Listed here are 11 point defects in crystals that contain oxygen with their maximum atomic spin moment and gap between filled and empty levels. The values were calculated with PBEsol, using Quantum ESPRESSO 7.5.

```json
[
  {"crystal": "SbAsO4", "crystal structure": "–", "defect": "Cl-doped, sheet, cell of 24 atoms", "max. spin moment of an atom (μB)": 0.1, "gap between filled and empty levels (eV)": 0.464},
  {"crystal": "TiO2", "crystal structure": "P6_222", "defect": "N-doped, cell of 27 atoms", "max. spin moment of an atom (μB)": 0.6, "gap between filled and empty levels (eV)": 0.331},
  {"crystal": "SrHfTiPbO6", "crystal structure": "I-4", "defect": "V-doped, cell of 40 atoms", "max. spin moment of an atom (μB)": 0.7, "gap between filled and empty levels (eV)": 0.000},
  {"crystal": "Na3VO4", "crystal structure": "I-42m", "defect": "H interstitial, +2.4% biaxial strain in the (001) plane, cell of 33 atoms", "max. spin moment of an atom (μB)": 0.5, "gap between filled and empty levels (eV)": 0.518},
  {"crystal": "Mg3Zn2O5", "crystal structure": "R-3m", "defect": "Zn vacancy, cell of 39 atoms", "max. spin moment of an atom (μB)": 0.2, "gap between filled and empty levels (eV)": 0.000},
  {"crystal": "Al3InO6", "crystal structure": "R3", "defect": "16.7% N", "max. spin moment of an atom (μB)": 0.6, "gap between filled and empty levels (eV)": 0.177},
  {"crystal": "ZnCoO3", "crystal structure": "R-3", "defect": "Mg-doped, cell of 40 atoms", "max. spin moment of an atom (μB)": 0.7, "gap between filled and empty levels (eV)": 0.000},
  {"crystal": "GaInO3", "crystal structure": "R32", "defect": "12.5% Zn", "max. spin moment of an atom (μB)": 0.1, "gap between filled and empty levels (eV)": 0.000},
  {"crystal": "MgZnO2", "crystal structure": "I-42d", "defect": "Mn-doped, +0.75% biaxial strain in the (001) plane, cell of 32 atoms", "max. spin moment of an atom (μB)": 3.8, "gap between filled and empty levels (eV)": 0.258},
  {"crystal": "AlGaO3", "crystal structure": "Cm", "defect": "8.33% N", "max. spin moment of an atom (μB)": 0.6, "gap between filled and empty levels (eV)": 0.812},
  {"crystal": "Li3NbO4", "crystal structure": "I-43m", "defect": "N-doped, cell of 32 atoms", "max. spin moment of an atom (μB)": 0.5, "gap between filled and empty levels (eV)": 0.333}
]
```

Within this set, knowing the maximum atomic spin moment of a crystal says little about its gap between filled and empty levels. Splitting the table gives a mean gap between filled and empty levels of 0.086 eV for the 3 crystals that contain zinc and of 0.329 eV for all others.